Calculations with PET-OMAD-S in UPET 0.3.1 gave the minimum optical phonon frequency, maximum zone-centre phonon frequency without LO shift and mean nearest-neighbour distance shown here. The set covers 14 crystals that contain silver.

```
crystal        structure  min. optical phonon at Γ (cm⁻¹)  max. phonon at Γ, no LO shift (cm⁻¹)  mean nearest-neighbour distance (Å)
AgBiTe2             R-3m                            65.16                                116.85                               3.0004
AgInTe2             R-3m                            54.89                                124.32                               2.9469
AgSn            I4_1/amd                            31.71                                133.04                               3.0149
CdAg5Pb2            Pmm2                            36.30                                151.53                               2.8961
InAgAu4               R3                            55.78                                152.16                               2.8861
La2ZnAgSb4         P-4m2                            36.54                                153.16                               3.0135
InAg6Sn           P4/mmm                            65.99                                159.95                               2.9333
InCuAg2           Pmn2_1                            56.08                                183.85                               2.7914
Zr2Ag             I4/mmm                           113.97                                202.94                               2.9906
ScAgSn      half-Heusler                           159.30                                204.97                               2.7809
AgRe2               Fmmm                           -61.90                                206.28                               2.6065
InAgPBr             P2/m                            15.89                                263.78                               2.6615
Al2Cu5Ag            R-3m                            65.11                                275.09                               2.4840
ZnAl4Ag2Pd          Amm2                            27.84                                342.88                               2.6327
```

A larger mean nearest-neighbour distance usually goes with a lower maximum zone-centre phonon frequency without LO shift in this table. Compare Zr2Ag and InAgAu4. Zr2Ag has the larger mean nearest-neighbour distance, 2.9906 Å against 2.8861 Å. Its maximum zone-centre phonon frequency without LO shift, 202.94 cm⁻¹, is still higher than the 152.16 cm⁻¹ of InAgAu4. The mean nearest-neighbour distance is largest for AgSn and smallest for Al2Cu5Ag. The two values are 3.0149 Å and 2.4840 Å. The minus sign on a frequency marks it as imaginary. One imaginary frequency is enough to show that the structure is unstable in this form.